Calculated density of states near the Fermi level and work function of films with (010) faces

Each of the 7 films with (010) faces below is given with its density of states near the Fermi level and work function. These were calculated with PBE in VASP 6.6.1. Before these calculations, all crystal structures had been relaxed with LDA.

| crystal | crystal structure | film | DOS within 0.2 eV of the Fermi level (states/eV per atom) | work function (eV) |
|---|---|---|---|---|
| Pd2Pt4Ge3(010) | Amm2 | 11.6 Å | 0.311 | 5.006 |
| ZnAg3(010) | C2/m | 8.5 Å | 0.318 | 4.239 |
| LiMg2Sn(010) | Cm | 10.0 Å | 0.359 | 3.251 |
| NiMo2B2(010) | Immm | 6.7 Å | 0.460 | 5.062 |
| NiPdGe2(010) | Pmc2_1 | 5.9 Å | 0.542 | 4.206 |
| TiTaAl4(010) | Amm2 | 5.8 Å | 0.602 | 4.310 |
| TiMo(010) | Cmme | 9.1 Å | 1.418 | 4.563 |

The work function ranges from 3.251 eV for LiMg2Sn(010) to 5.062 eV for NiMo2B2(010). Sorting these crystals by density of states near the Fermi level gives no clear order in work function.